The table lists density of states near the Fermi level and Fermi velocity for 16 crystals that contain silver, calculated with WC in FLEUR MaX-R8.1. The crystal structures were relaxed beforehand with r2SCAN. The mean atomic mass is not a calculated result. It follows from the chemical formula.

| crystal | DOS within 0.2 eV of the Fermi level (states/eV per atom) | mean Fermi velocity (×10⁵ m/s) | mean atomic mass (u) |
|---|---|---|---|
| AgW3 (P2/m) | 0.663 | 3.730 | 164.85 |
| AgIr (Cmmm) | 1.117 | 3.705 | 150.05 |
| AgW (Pmma) | 0.719 | 4.326 | 145.86 |
| Ag3W (Cu3Au type) | 2.125 | 1.775 | 126.86 |
| LaAg (CsCl type) | 1.084 | 4.458 | 123.39 |
| Ag2Mo (Immm) | 0.985 | 3.036 | 103.90 |
| CoAgSn2 (P-3m1) | 0.669 | 5.306 | 101.06 |
| AgMo3 (P2/m) | 0.811 | 3.790 | 98.93 |
| YAg (CsCl type) | 0.650 | 5.441 | 98.39 |
| Zr2Ag (I4/mmm) | 0.663 | 3.941 | 96.77 |
| MnAg3 (Cu3Au type) | 0.591 | 5.764 | 94.64 |
| MgAg3 (Cu3Au type) | 0.292 | 11.974 | 86.98 |
| LiAg3 (I4/mmm) | 0.293 | 10.714 | 82.64 |
| Ti2CuAg (P3m1) | 0.852 | 1.964 | 66.79 |
| Li2InAg (F-43m) | 0.325 | 10.270 | 59.14 |
| SrAgO2 (P4/mmm) | 0.162 | 7.980 | 56.87 |

Across the table, the Fermi velocity ranges from 1.775 ×10⁵ m/s for Ag3W to 11.974 ×10⁵ m/s for MgAg3. A higher Fermi velocity mostly goes with a lower density of states near the Fermi level in this set. An exception is LaAg: its Fermi velocity is higher than that of AgW3 (4.458 ×10⁵ m/s against 3.730 ×10⁵ m/s), but its density of states near the Fermi level is higher (1.084 states/eV per atom against 0.663 states/eV per atom). Likewise, AgIr has a higher Fermi velocity than Ti2CuAg (3.705 ×10⁵ m/s and 1.964 ×10⁵ m/s), but a higher density of states near the Fermi level (1.117 states/eV per atom and 0.852 states/eV per atom). For the 3 entries that contain tungsten, the mean Fermi velocity is 3.277 ×10⁵ m/s, compared with 6.026 ×10⁵ m/s for all other entries.